For 9 films that contain copper, the table gives ionisation energy, minimum direct gap and electron affinity as calculated with HSEsol in VASP 6.6.1. These calculations use structures previously relaxed with PBEsol.

```
crystal            crystal structure                     film  ionisation energy (eV)  minimum direct gap (eV)  electron affinity (eV)
YCuSO(11-20)                     R3m                    7.6 Å                   4.947                    2.966                   2.117
LiCuBr2(100)                  Pmn2_1                    4.0 Å                   6.562                    4.134                   2.429
Sc2AlCu3O6(11-20)                  –  10 Å, Al at the surface                   6.054                    3.606                   2.463
LuCuIN(11-20)                   P3m1                    5.6 Å                   4.481                    2.148                   2.512
ScInCu2O4(010)                  C2/m                    8.1 Å                   5.184                    1.960                   3.227
Cu2O(111)                      Pn-3m                    7.3 Å                   5.842                    2.002                   3.839
InCuSe2(110)                   I-42d                    8.2 Å                   5.757                    1.535                   4.222
TlCuSe2(110)                   I-42d                    8.3 Å                   5.485                    0.737                   4.747
CuAgO(100)                    P4_322                   13.2 Å                   6.286                    0.805                   5.517
```

As a rule, where the minimum direct gap is larger, the electron affinity is smaller. LiCuBr2(100) and YCuSO(11-20) run against this: LiCuBr2(100) has the larger minimum direct gap (4.134 eV against 2.966 eV), yet its electron affinity is larger (2.429 eV against 2.117 eV). The minimum direct gap is largest for LiCuBr2(100) and smallest for TlCuSe2(110), at 4.134 eV and 0.737 eV.